# Maximum zone-centre phonon frequency without LO shift, transverse speed of sound, Poisson's ratio and elastic constant C13 of crystals that contain silicon

This table brings together 9 crystals that contain silicon and their maximum zone-centre phonon frequency without LO shift, transverse speed of sound, Poisson's ratio and elastic constant C13. The numbers come from PET-OMat-S calculations run in UPET 0.3.1.

\begin{tabular}{lrrrrr}
\hline
crystal & structure & max. phonon at Γ, no LO shift (cm⁻¹) & transverse speed of sound (km/s) & Poisson's ratio & C13 (GPa) \\
\hline
Ni2HgSi & P4/mmm & 318.6 & 1.92 & 0.365 & 98 \\
CaSiGe & R3m & 319.4 & 3.52 & 0.192 & 22 \\
Cr5AlSi4 & P4/mmm & 321.1 & 2.55 & 0.378 & 108 \\
Mo6Si2Ge & P-62m & 371.7 & 2.73 & 0.370 & 179 \\
Ni2PdRuSi8 & P4/mmm & 400.0 & 2.40 & 0.404 & 136 \\
Ta2NbVSi2 & P3m1 & 419.3 & 1.99 & 0.394 & 135 \\
Fe3RuSi4 & R3 & 457.1 & 4.15 & 0.263 & 122 \\
ZrSi5SnC5 & P3 & 721.5 & 3.76 & 0.321 & 82 \\
NbSi5C6 & P3m1 & 857.4 & 5.51 & 0.258 & 82 \\
\hline
\end{tabular}

- Looking down the elastic constant C13 column, the largest value belongs to Mo6Si2Ge (179 GPa) and the smallest to CaSiGe (22 GPa).
- As a rule of thumb, the Poisson's ratio tends to be higher where the elastic constant C13 is higher. There are exceptions.
- Mo6Si2Ge goes against this: its elastic constant C13 is higher than that of Ta2NbVSi2 (179 GPa against 135 GPa), yet its Poisson's ratio is lower (0.370 against 0.394).
- Comparing Fe3RuSi4 with Ni2HgSi gives a further exception. Although Fe3RuSi4 has the higher elastic constant C13 of the two (122 GPa versus 98 GPa), its Poisson's ratio is lower: 0.263 for Fe3RuSi4 and 0.365 for Ni2HgSi.